Here you find calculated ionisation energy, mean nearest-neighbour distance and effective hole mass for 7 single layers. The method is PBE, and the program is Quantum ESPRESSO.

| crystal | ionisation energy (eV) | mean nearest-neighbour distance (Å) | hole mass (mₑ) |
|---|---|---|---|
| SrGeO2 | 3.321 | 2.0211 | 1.66 |
| PtS2 | 6.353 | 2.4009 | 0.82 |
| MoSe2 | 5.345 | 2.5407 | 0.64 |
| La2MnTe2Se2 | 5.918 | 2.9352 | 0.48 |
| Pb2SO | 4.131 | 2.6278 | 0.46 |
| PbS | 4.183 | 2.8189 | 0.31 |
| GeTe | 4.219 | 2.7377 | 0.14 |

Crystals with a larger mean nearest-neighbour distance tend to have a smaller effective hole mass. Compare La2MnTe2Se2 (mean nearest-neighbour distance 2.9352 Å, effective hole mass 0.48 mₑ) with GeTe (mean nearest-neighbour distance 2.7377 Å, effective hole mass 0.14 mₑ). La2MnTe2Se2 has the larger mean nearest-neighbour distance, yet the larger effective hole mass. The mean nearest-neighbour distance is largest for La2MnTe2Se2 (2.9352 Å) and smallest for SrGeO2 (2.0211 Å).